Volume per atom and elastic constant C33 of crystals that contain gallium

For 16 crystals that contain gallium the table gives volume per atom and elastic constant C33. The numbers were calculated with PET-MAD-S 1.6+D3(BJ), run in UPET 0.3.1.

```
crystal	structure	volume per atom (Å³)	C33 (GPa)
Ga2TeSe	P-6m2	27.30	24
Ga7InTe3Se5	P3m1	27.19	38
GaInSe2	P-3m1	26.87	42
Ga2In2SeS3	P3m1	24.54	42
GaInAs2	P-4m2	25.16	90
GaIn2As2P	P-4m2	25.18	95
Ga2InSb3	P3m1	30.40	103
Zn2GaCuS4	I-42m	18.80	105
AlGa4As5	I-4	22.47	105
GaIn2As2N	I-4m2	21.49	110
AlGa2P3	I-4m2	20.04	126
Be2GaCuS4	I-42m	16.18	136
Ga3As2P	P3m1	21.59	147
GaAlN2	P3m1	10.80	386
Al4GaN5	R3m	10.53	449
Sc2Al2GaN5	R-3m	9.54	551
```

Ga2InSb3 has the largest volume per atom in the table, 30.40 Å³, while Sc2Al2GaN5 has the smallest, 9.54 Å³. A larger volume per atom usually comes with a lower elastic constant C33 here, with some exceptions. Ga2InSb3 breaks this: its volume per atom is larger than that of Ga2In2SeS3, 30.40 Å³ against 24.54 Å³, yet its elastic constant C33 is higher, 103 GPa against 42 GPa. For the 4 crystals that contain nitrogen, the mean volume per atom comes to 13.09 Å³. The others average 23.81 Å³.